# Table of Fermi velocity, mean nearest-neighbour distance and density of states near the Fermi level for crystals of space group Cmmm that contain tungsten

The values below are Fermi velocity, mean nearest-neighbour distance and density of states near the Fermi level of 9 crystals of space group Cmmm that contain tungsten, computed with PBE as implemented in CP2K 2026.2.

<table>
<tr><th>crystal</th><th>mean Fermi velocity (×10⁵ m/s)</th><th>mean nearest-neighbour distance (Å)</th><th>DOS within 0.2 eV of the Fermi level (states/eV per atom)</th></tr>
<tr><td>WSi</td><td>8.019</td><td>2.55</td><td>0.589</td></tr>
<tr><td>ReW</td><td>7.008</td><td>2.71</td><td>0.821</td></tr>
<tr><td>VW3</td><td>5.818</td><td>2.68</td><td>0.484</td></tr>
<tr><td>CrW</td><td>5.199</td><td>2.60</td><td>0.697</td></tr>
<tr><td>MgW</td><td>5.152</td><td>2.73</td><td>0.550</td></tr>
<tr><td>ZrW</td><td>5.110</td><td>2.89</td><td>1.232</td></tr>
<tr><td>HfW</td><td>4.974</td><td>2.86</td><td>1.183</td></tr>
<tr><td>TiW3</td><td>4.584</td><td>2.74</td><td>0.783</td></tr>
<tr><td>TiW</td><td>4.008</td><td>2.75</td><td>1.398</td></tr>
</table>

As a tendency, Fermi velocity and mean nearest-neighbour distance move in opposite directions across these crystals. The tendency does not hold for ReW and CrW. With 7.008 ×10⁵ m/s against 5.199 ×10⁵ m/s, ReW leads in Fermi velocity, while its mean nearest-neighbour distance of 2.71 Å is larger than the 2.60 Å of CrW. Another counterexample is found in ZrW and TiW3. With 5.110 ×10⁵ m/s, ZrW has a higher Fermi velocity than TiW3 with 4.584 ×10⁵ m/s, while its mean nearest-neighbour distance (2.89 Å) is larger than that of TiW3 (2.74 Å). Of all entries, ZrW has the largest mean nearest-neighbour distance, 2.89 Å, and WSi the smallest, 2.55 Å.